## Table of formation energy, Fermi velocity and density of states near the Fermi level for crystals of three elements

The table lists the formation energy, Fermi velocity and density of states near the Fermi level of 9 crystals of three elements, calculated with r2SCAN in the unnamed plane-wave code.

```
crystal                formation energy (eV/atom)  mean Fermi velocity (×10⁵ m/s)  DOS within 0.2 eV of the Fermi level (states/eV per atom)
ZrHfC2 (P-6m2)                              -0.89                             6.3                                                      0.149
PtIrSi (half-Heusler)                       -0.73                            11.0                                                      0.279
Li2PtSb (F-43m)                             -0.73                             8.6                                                      0.291
NbAlC (R3m)                                 -0.34                             5.9                                                      0.190
AgHgI2 (P3m1)                               -0.20                             1.9                                                      0.996
NbAl2Ni (I4/mmm)                            -0.18                             3.1                                                      0.699
Hg2BiBr (R-3m)                              -0.13                             6.3                                                      0.412
TaVC2 (R3m)                                 -0.13                             3.7                                                      0.498
VWC2 (R3m)                                   0.17                             4.0                                                      0.582
```

The formation energy ranges from -0.89 eV/atom for ZrHfC2 to 0.17 eV/atom for VWC2. Where the density of states near the Fermi level is higher, the formation energy is usually higher too. AgHgI2 has a higher density of states near the Fermi level than Hg2BiBr (0.996 states/eV per atom against 0.412 states/eV per atom), yet its formation energy is lower, at -0.20 eV/atom against -0.13 eV/atom.